Computed density of states near the Fermi level and distance to the site's neighbours of point defects in crystals that contain aluminium

Below are the density of states near the Fermi level and distance to the site's neighbours of 15 point defects in crystals that contain aluminium. All values come from PBEsol calculations run in the unnamed code.

```
crystal       crystal structure                      defect  DOS within 0.4 eV of the Fermi level (states/eV per atom)  mean distance to neighbours (Å)
Mn2Al                    I4/mmm  Co-doped, cell of 27 atoms                                                       0.84                             2.42
Sc9Al3O2                  P-3m1                    16.7% Co                                                       0.83                             3.02
Ti2Al9Ni2Cu2               P3m1                    16.7% Co                                                       0.47                             2.59
TiAl3                    I4/mmm                    8.33% Hg                                                       0.44                             2.84
Nb2AlC                 P6_3/mmc                      25% Sn                                                       0.41                             3.05
Al2Cu                    I4/mcm                    12.5% Ta                                                       0.38                             2.65
Ti6AlSiC4                 P-6m2   O-doped, cell of 48 atoms                                                       0.33                             2.13
MnAl12                     Im-3  In-doped, cell of 26 atoms                                                       0.32                             2.85
Al3Cu3Ag                    R3m                    8.33% Sn                                                       0.31                             2.86
Al4Ag3                   I4/mmm  Au-doped, cell of 35 atoms                                                       0.30                             2.89
Sr3NbAl2O9                P-3m1                    16.7% La                                                       0.29                             2.71
Al4CoCu2Ir                 Cmm2  Fe-doped, cell of 32 atoms                                                       0.24                             2.63
Al5Mo                    P6_322                    12.5% Mn                                                       0.22                             2.74
Al3Ir                  P6_3/mmc                      25% Pt                                                       0.22                             2.68
NbAl3                    I4/mmm                    6.67% In                                                       0.19                             2.88
```

The distance to the site's neighbours ranges from 2.13 Å for O-doped Ti6AlSiC4 to 3.05 Å for Nb2AlC with 25% Sn. In this set, the density of states near the Fermi level does not follow the distance to the site's neighbours in any clear way. A close match in distance to the site's neighbours (3.02 Å for Sc9Al3O2 with 16.7% Co, 3.05 Å for Nb2AlC with 25% Sn) does not carry over to density of states near the Fermi level, which is 0.83 states/eV per atom for Sc9Al3O2 with 16.7% Co and 0.41 states/eV per atom for Nb2AlC with 25% Sn.